Computed density and volume per atom of selected crystals that contain tellurium

Calculations with MACE-MPA-0+D3(BJ) in MACE 0.3.16 provided the density and volume per atom of the 10 crystals that contain tellurium in the table. The mean atomic mass in the table is determined by the composition alone and is not an output of the calculations.

```
crystal             density (g/cm³)  mean atomic mass (u)  volume per atom (Å³)
Bi3SbTe4Se2 (Pm)               7.45                141.70                  31.6
Bi2Sb2Te3Se3 (Cm)              7.07                128.12                  30.1
BiSb5Te6 (P3m1)                6.90                131.95                  31.7
Ga2Tl2TeSe3 (P3m1)             6.81                114.09                  27.8
ZnCd3Te2Se2 (Cmm2)             5.62                101.97                  30.1
AlAgTe2 (I-42d)                5.36                 97.51                  30.2
BaTe (rock salt)               5.15                132.47                  42.7
In8TeSe4S3 (P3m1)              5.10                 91.14                  29.7
MgZnCdTe3 (P3m1)               5.02                 97.48                  32.2
Zn5CdTe2S4 (Cm)                4.98                 68.56                  22.9
```

The density tends to increase with the mean atomic mass: crystals whose mean atomic mass is higher mostly have a higher density. Although the mean atomic mass of BaTe (132.47 u) is higher than that of Ga2Tl2TeSe3 (114.09 u), the density of BaTe (5.15 g/cm³) is lower than that of Ga2Tl2TeSe3 (6.81 g/cm³). The lower density of BaTe relative to Ga2Tl2TeSe3 despite its heavier atoms is explained by the volume per atom: 42.7 Å³ for BaTe and 27.8 Å³ for Ga2Tl2TeSe3. Of the crystals in the table, Bi3SbTe4Se2 has the highest density (7.45 g/cm³) and Zn5CdTe2S4 the lowest density (4.98 g/cm³).